# Crystals that contain magnesium, calculated density and volume per atom

For 11 crystals that contain magnesium, the density and volume per atom given below were calculated with PBE, using VASP. The mean atomic mass is not a result of the calculations. It follows from the chemical formula.

```
crystal      structure  density (g/cm³)  volume per atom (Å³)  mean atomic mass (u)
MgTl2S2         I4/mmm              6.2                 26.43                 99.44
MgCd2Se3        P6/mmm              6.0                 22.54                 81.01
Mg3PtN           Pm-3m              6.3                 14.86                 56.40
MgIn2N2           R-3m              6.2                 14.98                 56.39
MgCd2SO2          Pmmm              5.2                 16.52                 52.20
MgZn5O6           P3m1              5.0                 12.35                 37.27
Mg2V      antifluorite              2.4                 23.40                 33.18
MgTi2N2          P-3m1              3.4                 14.56                 29.61
Mg2ZnO3           P4mm              3.8                 11.79                 27.00
Mg2Be           P6/mmm              1.8                 17.65                 19.21
MgH2            rutile              1.4                 10.21                  8.77
```

A higher mean atomic mass tends to accompany a higher density, though not in every case. Although Mg2V has a higher mean atomic mass than Mg2ZnO3 (33.18 u and 27.00 u), its density of 2.4 g/cm³ is lower than the 3.8 g/cm³ of Mg2ZnO3. The lower density of Mg2V relative to Mg2ZnO3, despite its heavier atoms, follows from its volume per atom: 23.40 Å³ for Mg2V compared with 11.79 Å³ for Mg2ZnO3.

Compared with measurement, volumes from PBE are generally a little too large. The densities derived from them are accordingly a little too small.